**Computed values of bulk modulus, maximum atomic spin moment and elastic constant C11 for crystals that contain titanium**

Calculations with PBEsol in the unnamed code gave the bulk modulus, maximum atomic spin moment and elastic constant C11 of 8 crystals that contain titanium, which are collected in this table.

```
crystal,structure,bulk modulus (GPa),max. spin moment of an atom (μB),C11 (GPa)
TiAg3,P6_3/mmc,121.3,0.665,163
TiIn3O6,R3,152.4,0.236,269
TiTaCu2,P4/mmm,175.5,0.227,198
Ti2TaW,F-43m,181.9,0.102,238
MgTi2O4,spinel,184.1,0.090,241
TiAlCo2,P4/mmm,191.9,0.406,334
Ti2Co3Pt3,R-3m,237.2,1.078,446
Ti2Co3Ir3,R-3m,280.2,0.631,530
```

In most cases, a higher bulk modulus went with a higher elastic constant C11. Ti2TaW and TiIn3O6 went against this. With a bulk modulus of 181.9 GPa, Ti2TaW exceeded TiIn3O6, at 152.4 GPa, yet the elastic constant C11 of Ti2TaW was 238 GPa and thus lower than the 269 GPa of TiIn3O6. The elastic constant C11 ranged from 163 GPa for TiAg3 to 530 GPa for Ti2Co3Ir3. A mean elastic constant C11 of 437 GPa was found for the 3 crystals that contain cobalt, compared with 222 GPa for the remaining ones.